### Crystals that contain yttrium and their calculated minimum optical phonon frequency, formation energy, maximum zone-centre phonon frequency without LO shift and mean nearest-neighbour distance

The following table holds calculated values. It gives the minimum optical phonon frequency, formation energy, maximum zone-centre phonon frequency without LO shift and mean nearest-neighbour distance for 10 crystals that contain yttrium. The calculations used PET-OMat-S in UPET 0.3.1.

```
crystal,structure,min. optical phonon at Γ (cm⁻¹),formation energy (eV/atom),"max. phonon at Γ, no LO shift (cm⁻¹)",mean nearest-neighbour distance (Å)
LuYCo4,F-43m,107,-0.2386,248,2.651
GdYPt2Sn2,R3m,43,-1.0077,150,2.879
Y3In2N5,R-3m,69,-0.9737,558,2.408
YSc7N8,C2/m,136,-1.9241,625,2.242
YSc6N7,R-3m,87,-1.9188,624,2.281
Y2Mg3Cd5,Amm2,-35,-0.0770,317,2.859
GdY,R-3m,52,0.0227,96,3.582
YSc3AlN5,Cm,123,-1.6737,649,2.179
Y2CoAgBi2,R3m,71,-0.4625,179,2.780
Na5YSe2S2,P2_1,40,-1.2940,301,2.763
```

Crystals with a larger mean nearest-neighbour distance mostly have a higher formation energy as well. GdYPt2Sn2 and LuYCo4 go against this tendency. The mean nearest-neighbour distance of GdYPt2Sn2 is larger, at 2.879 Å against 2.651 Å. Yet its formation energy is lower, at -1.0077 eV/atom against -0.2386 eV/atom. The mean nearest-neighbour distance is almost equal for GdYPt2Sn2 (2.879 Å) and Y2Mg3Cd5 (2.859 Å). The formation energy is not. It is -1.0077 eV/atom for GdYPt2Sn2 and -0.0770 eV/atom for Y2Mg3Cd5.

In the table, a negative phonon frequency stands for an imaginary frequency. An imaginary frequency means that the structure is not stable in this form.